Below are 8 point defects in crystals that contain vanadium. For each one, GPAW calculations at the LDA level give the distance to the site's neighbours, change in volume per atom and density of states near the Fermi level shown.

```
crystal   crystal structure                      defect  mean distance to neighbours (Å)  change in volume (%)  DOS within 0.4 eV of the Fermi level (states/eV per atom)
VB2                  P6/mmm   C-doped, cell of 24 atoms                           1.6556                 −0.54                                                        0.4
TaVC2                  R-3m  Ti-doped, cell of 28 atoms                           2.1448                 −0.82                                                        0.4
Ta5VC6                P-3m1                       20% W                           2.1630                 −1.17                                                        0.4
NbVN2                 P-6m2                      25% Ta                           2.1670                  0.12                                                        0.2
HfTi4VN6               P3m1                     16.7% O                           2.1788                  1.07                                                        0.5
VPtSi          half-Heusler                      25% Al                           2.5169                  0.70                                                        0.8
V3Pt                  Pm-3n                    16.7% Hf                           2.8161                  7.06                                                        1.1
HfV2            cubic Laves                       25% W                           2.9407                 −3.16                                                        1.5
```

You can see a tendency for the density of states near the Fermi level to be higher where the distance to the site's neighbours is larger. NbVN2 with 25% Ta does not fit this tendency: its distance to the site's neighbours is larger than that of C-doped VB2 (2.1670 Å against 1.6556 Å), yet its density of states near the Fermi level is lower, 0.2 states/eV per atom against 0.4 states/eV per atom.